### Results for crystals that contain niobium: phonon-limited resistivity at 300 K, volume per atom and electron–phonon coupling constant

Below are calculated values of phonon-limited resistivity at 300 K, volume per atom and electron–phonon coupling constant for 6 crystals that contain niobium. All calculations used PBEsol in ABINIT.

```
crystal           resistivity from phonons at 300 K (μΩ cm)  volume per atom (Å³)  electron–phonon coupling λ
TiNbN2 (P-6m2)                                         33.8                  10.1                         0.4
HfNbN2 (P-6m2)                                         24.3                  10.9                         0.5
NbMo3 (Fm-3m)                                           5.5                  15.8                         0.3
NbWMo2 (Heusler)                                        5.0                  15.9                         0.3
NbW (CsCl type)                                         3.9                  16.5                         0.3
Ta3Nb (Fm-3m)                                          14.1                  17.6                         1.1
```

Crystals with a larger volume per atom mostly have a lower phonon-limited resistivity at 300 K. The tendency does not hold for Ta3Nb and NbWMo2. Although Ta3Nb has the larger volume per atom, 17.6 Å³ against 15.9 Å³, its phonon-limited resistivity at 300 K of 14.1 μΩ cm is higher than the 5.0 μΩ cm of NbWMo2. The extremes of volume per atom are 17.6 Å³ for Ta3Nb and 10.1 Å³ for TiNbN2.